### Birefringence and bulk modulus in a set of crystals that contain germanium

The following table contains calculated values: the birefringence and bulk modulus of 8 crystals that contain germanium, obtained with PBE in Quantum ESPRESSO.

| crystal | birefringence, extraordinary less ordinary index | bulk modulus (GPa) |
|---|---|---|
| SiGeO4 (I-4) | 0.0127 | 28.45 |
| SiGe5N8 (I-4) | −0.0046 | 193.18 |
| SiGeO4 (F-43m) | 0.0000 | 127.88 |
| Cs2GeF6 (Fm-3m) | 0.0000 | 14.17 |
| ZrPtGe (half-Heusler) | 0.0000 | 145.06 |
| MgGeN2 (R-3m) | −0.2235 | 184.34 |
| GeC (zinc blende) | 0.0000 | 164.88 |
| SiGeS4 (I-4) | 0.0617 | 21.42 |

Of the crystals listed, SiGeS4 has the highest birefringence, 0.0617, and MgGeN2 the lowest, -0.2235. A tendency can be seen in the table: a higher bulk modulus mostly comes with a lower birefringence. Not every pair follows this pattern. For SiGeO4 (I-4) the bulk modulus is 28.45 GPa and for Cs2GeF6 it is 14.17 GPa, so SiGeO4 (I-4) has the higher bulk modulus, yet the birefringence of SiGeO4 (I-4), 0.0127, is higher than the 0.0000 of Cs2GeF6. A mean birefringence of 0.0175 is found for the 4 crystals that contain silicon, compared with -0.0559 for the rest.